### Degree of spin polarisation near the Fermi level, volume per atom and net spin moment per atom across crystals of space group Pmmm

This table holds degree of spin polarisation near the Fermi level, volume per atom and net spin moment per atom for 7 crystals of space group Pmmm, all calculated in GPAW 26.7.0 at the PBEsol level.

```
crystal      degree of spin polarisation (%)  volume per atom (Å³)  net moment per atom (μB)
NbCoNiRu                                   1                12.642                      0.21
MnFe2Ni2Pt3                               32                12.904                      1.42
Fe2PdRu                                    7                12.615                      1.07
AlFeRe2                                    8                13.387                      0.20
AlCo2Pt                                   63                12.322                      0.62
AlCoCu                                    62                14.222                      0.44
FeNiPdRh                                   8                12.750                      1.20
```

Volume per atom ranges from 12.322 Å³ for AlCo2Pt to 14.222 Å³ for AlCoCu. Within these crystals, net spin moment per atom says little about volume per atom. Averaged over the 3 crystals that contain aluminium, volume per atom is 13.310 Å³. Over the remaining crystals it is 12.728 Å³.